This table holds the minimum direct gaps for 6 crystals of space group P-3m1 that contain sulfur. None of it is measured: the numbers were computed with HSE06+D3(BJ), using VASP 6.6.1. The crystal structures were relaxed beforehand with r2SCAN+D3(BJ), not with the method used for these values. Keep in mind that the mean atomic mass is fixed by the formula and is not an output of the calculations.

```
crystal      minimum direct gap (eV)  mean atomic mass (u)
Mg2In2Te2S3                    2.318                 69.96
HfSnS4                         2.556                 70.91
BeS                            5.778                 20.54
HfPtS4                         2.140                 83.64
ZrHfS4                         2.417                 66.33
BS                             4.335                 21.44
```

The minimum direct gap ranges from 2.140 eV for HfPtS4 up to 5.778 eV for BeS. On the whole, the minimum direct gap goes down as the mean atomic mass goes up. Expect some exceptions. An exception to watch for is HfSnS4. Its mean atomic mass of 70.91 u is above the 69.96 u of Mg2In2Te2S3, and still its minimum direct gap (2.556 eV) is larger than that of Mg2In2Te2S3 (2.318 eV). Averaged over the 3 crystals that contain hafnium, the minimum direct gap is 2.371 eV, compared with 4.144 eV for the remaining ones.